# Worked example: maximum atomic spin moment, formation energy and volume per atom of crystals of space group C2/m that contain fluorine

The values in the table are not measured but calculated: maximum atomic spin moment, formation energy and volume per atom for 16 crystals of space group C2/m that contain fluorine, obtained with PBE+U in VASP 6.6.1.

<table>
<tr><th>crystal</th><th>max. spin moment of an atom (μB)</th><th>formation energy (eV/atom)</th><th>volume per atom (Å³)</th></tr>
<tr><td>Na2Mn2O3F2</td><td>4.0</td><td>−2.144</td><td>16.2</td></tr>
<tr><td>Cs2NaNi3F12</td><td>1.1</td><td>−2.369</td><td>15.7</td></tr>
<tr><td>Cs2V2O3F2</td><td>1.8</td><td>−2.556</td><td>21.9</td></tr>
<tr><td>Na5NiF8</td><td>2.3</td><td>−2.683</td><td>14.6</td></tr>
<tr><td>K2Fe3SnF12</td><td>3.8</td><td>−2.771</td><td>17.4</td></tr>
<tr><td>RbCrCoF6</td><td>2.9</td><td>−2.872</td><td>16.0</td></tr>
<tr><td>K2FeF5</td><td>4.4</td><td>−2.933</td><td>15.9</td></tr>
<tr><td>Na2VCoF7</td><td>2.8</td><td>−2.939</td><td>13.4</td></tr>
<tr><td>Sr2CoNi2F10</td><td>2.8</td><td>−3.065</td><td>13.0</td></tr>
<tr><td>SrCr2F8</td><td>2.9</td><td>−3.140</td><td>11.8</td></tr>
<tr><td>Sr2Zn2CoF10</td><td>2.8</td><td>−3.161</td><td>13.3</td></tr>
<tr><td>Ti2MnCuF11</td><td>4.7</td><td>−3.223</td><td>13.3</td></tr>
<tr><td>Na2ScCoF7</td><td>2.8</td><td>−3.308</td><td>13.9</td></tr>
<tr><td>LiTi2CoF11</td><td>2.8</td><td>−3.368</td><td>12.5</td></tr>
<tr><td>Na2Zr2MnF14</td><td>3.5</td><td>−3.404</td><td>15.4</td></tr>
<tr><td>SrV2F8</td><td>1.9</td><td>−3.404</td><td>11.6</td></tr>
</table>

If we order the crystals by formation energy, the volume per atom mostly increases along the list as well. Not every pair follows this. Although Sr2CoNi2F10 has a higher formation energy than Na2Zr2MnF14 (−3.065 eV/atom against −3.404 eV/atom), its volume per atom is smaller (13.0 Å³ against 15.4 Å³).